PET-OMat-S calculations in UPET 0.3.1 give the densities of the 7 crystals of space group R-3c listed here. The mean atomic mass follows directly from each formula.

| crystal | density (g/cm³) | mean atomic mass (u) |
|---|---|---|
| PdF3 | 4.911 | 41 |
| SrHfO3 | 7.499 | 63 |
| Pd2PtBi3 | 12.250 | 172 |
| LaCrO3 | 6.492 | 48 |
| TiBO3 | 3.679 | 21 |
| RuH3 | 6.777 | 26 |
| Zr3N2 | 6.889 | 60 |

- Density and mean atomic mass tend to rise together, with a higher density mostly paired with a higher mean atomic mass.
- One exception is RuH3. Its density is higher than that of PdF3, 6.777 g/cm³ against 4.911 g/cm³, but its mean atomic mass is lower, 26 u against 41 u.
- With more room per atom (13.813 Å³ against 6.377 Å³), PdF3 ends up less dense than RuH3, even though its atoms are heavier.
- The density ranges from 3.679 g/cm³ for TiBO3 to 12.250 g/cm³ for Pd2PtBi3.